### Computed values of net spin moment per atom and density of states near the Fermi level for crystals that contain aluminium

The 8 crystals that contain aluminium in the table below are compared by their net spin moment per atom and density of states near the Fermi level, which were computed with VASP 6.6.1 at the r2SCAN+rVV10 level. All calculations were done on structures that had previously been relaxed with r2SCAN.

| crystal | structure | net moment per atom (μB) | DOS within 0.2 eV of the Fermi level (states/eV per atom) |
|---|---|---|---|
| Al4CoPtRu2 | Cmmm | 0.06 | 0.3 |
| LaTiAl2O6 | P4/mmm | 0.10 | 0.1 |
| Al4CoPtRh2 | P4/mmm | 0.11 | 0.3 |
| Al4CoCu2Pt | Cmmm | 0.13 | 0.2 |
| Al4CoPtRh2 | Cmmm | 0.16 | 0.3 |
| Al2Ni2Cu3Pt3 | Pm | 0.16 | 0.5 |
| AlFe6SnC2 | Fm-3m | 1.13 | 0.7 |
| AlFe6Si | R-3m | 1.74 | 0.8 |

At 1.74 μB, the net spin moment per atom of AlFe6Si is the largest in the table, whereas Al4CoPtRu2 has the smallest net spin moment per atom, with 0.06 μB. Crystals with a larger net spin moment per atom tend to have a higher density of states near the Fermi level as well, although this is a general tendency and not a strict rule. When Al4CoCu2Pt and Al4CoPtRu2 are compared, the tendency is reversed: Al4CoCu2Pt has the larger net spin moment per atom, 0.13 μB against 0.06 μB, yet its density of states near the Fermi level is lower, 0.2 states/eV per atom against 0.3 states/eV per atom. Among the 5 crystals that contain platinum, the net spin moment per atom averages 0.12 μB, whereas the other crystals average 0.99 μB.

However, such calculations say nothing about whether all of these crystals can be made, and some exist only as theoretical structures.